Calculated density and volume per atom of crystals that contain titanium

For 16 crystals that contain titanium, we worked out the density and volume per atom. The method was AM05, and the program was VASP. The table shows the values. The column with the mean atomic mass needs no calculation. The formula is enough to find it. Some of these crystals exist only on paper. The calculations do not show whether all of them can be made.

```
crystal     structure  mean atomic mass (u)  density (g/cm³)  volume per atom (Å³)
TiTaAlW         F-43m                   110           11.455                 15.93
Ba2ZrTiSe6       Pmm2                    89            5.465                 26.97
HfTi3          P4/mmm                    81            7.484                 17.87
TiPd        CsCl type                    77            8.358                 15.33
Ti5Ru3         P4/mmm                    68            7.745                 14.54
ZrTiWSi6           P2                    55            6.362                 14.25
TiNi        CsCl type                    53            6.768                 13.07
Ti2SiGe          Immm                    49            5.511                 14.80
KTiTlF6          P3m1                    45            4.660                 16.05
ZrTiO2           P321                    43            6.214                 11.43
TiP         rock salt                    39            4.390                 14.91
TiSi             Cmmm                    38            4.503                 14.00
TiAl             R-3m                    37            3.814                 16.29
SrTiFe2O6         R32                    34            5.434                 10.49
TiAl3          I4/mmm                    32            3.440                 15.55
TiSiC2            R3m                    25            3.580                 11.59
```

The mean atomic mass and the density tend to rise together. A crystal with a higher mean atomic mass usually has a higher density too. Compare Ba2ZrTiSe6 with TiNi. The mean atomic mass is higher for Ba2ZrTiSe6 (89 u) than for TiNi (53 u). But the density of Ba2ZrTiSe6 (5.465 g/cm³) is lower than that of TiNi (6.768 g/cm³). Heavier atoms do not make Ba2ZrTiSe6 denser than TiNi. Its atoms take up more room, with 26.97 Å³ per atom against 13.07 Å³. So its density is lower. In the table, the density ranges from 3.440 g/cm³ for TiAl3 to 11.455 g/cm³ for TiTaAlW. So TiTaAlW has the highest density and TiAl3 the lowest density.